This table contains calculated values of mean nearest-neighbour distance and surface energy for 9 films with (11-20) faces. The calculations used PET-OMat-S and were carried out in UPET 0.3.1.

```
crystal,crystal structure,film,mean nearest-neighbour distance (Å),surface energy (J/m²)
ZnCdO2(11-20),R3m,8.4 Å,2.0044,0.63
ZnHgTeS(11-20),P3m1,4.3 Å,2.4129,0.12
TaWMo(11-20),P3m1,9.1 Å,2.6634,2.84
YAlO3(11-20),R-3c,10.6 Å,1.9491,1.21
TaNbC2(11-20),P-6m2,9.1 Å,2.1668,2.26
TaNbN2(11-20),P-6m2,6.0 Å,2.0881,2.18
CoAg(11-20),WC type,8.1 Å,2.4834,0.85
VCoNiSi3(11-20),R3m,7.6 Å,2.2987,1.93
InBBiAs(11-20),R3m,8.3 Å,2.2822,0.37
```

The largest value of surface energy is found for TaWMo(11-20), the smallest for ZnHgTeS(11-20). The two values are 2.84 J/m² and 0.12 J/m². From these data, no systematic connection between surface energy and mean nearest-neighbour distance can be stated. Splitting the table into the 3 crystals that contain tantalum and the remainder gives mean surface energies of 2.43 J/m² and 0.85 J/m², respectively.